### Maximum zone-centre phonon frequency without LO shift, volume per atom and density of states near the Fermi level of crystals of four elements

10 crystals of four elements listed. Their maximum zone-centre phonon frequency without LO shift, volume per atom and density of states near the Fermi level were calculated with PBEsol, run in Quantum ESPRESSO. Mean atomic mass is not a calculated result. It follows from the formula.

```
crystal,"max. phonon at Γ, no LO shift (cm⁻¹)",volume per atom (Å³),DOS within 0.2 eV of the Fermi level (states/eV per atom),mean atomic mass (u)
SrCaPI (P4/mmm),207.5,29.885,0.141,71.39
InBSbP (Pmm2),763.4,21.126,0.435,69.59
TiTaNbAl5 (P4/mmm),333.5,15.924,0.347,57.08
Al3CoNiRu (P4mm),391.5,12.114,0.397,49.94
ZrTiCN (P4/mmm),614.5,11.099,0.321,41.28
Zr2TiTaN4 (P4/mmm),571.7,10.873,0.377,58.41
Ta2NbCN2 (P-6m2),693.9,10.824,0.395,82.47
ZrTi2NbN4 (P4mm),610.8,10.294,0.405,41.99
NbVCO (R3m),748.0,10.204,0.430,42.96
TiVCN (P4/mmm),656.8,9.091,0.501,31.21
```

Largest value of maximum zone-centre phonon frequency without LO shift is for InBSbP (763.4 cm⁻¹). Smallest is for SrCaPI (207.5 cm⁻¹). Crystals with a higher density of states near the Fermi level mostly have a higher maximum zone-centre phonon frequency without LO shift too. Not without exceptions. Compare Al3CoNiRu and ZrTiCN. Al3CoNiRu has the higher density of states near the Fermi level, 0.397 states/eV per atom against 0.321 states/eV per atom. But its maximum zone-centre phonon frequency without LO shift is lower, 391.5 cm⁻¹ against 614.5 cm⁻¹. Another exception: ZrTi2NbN4 against Ta2NbCN2. The density of states near the Fermi level of ZrTi2NbN4 is higher, 0.405 states/eV per atom against 0.395 states/eV per atom. Its maximum zone-centre phonon frequency without LO shift is still lower, 610.8 cm⁻¹ against 693.9 cm⁻¹.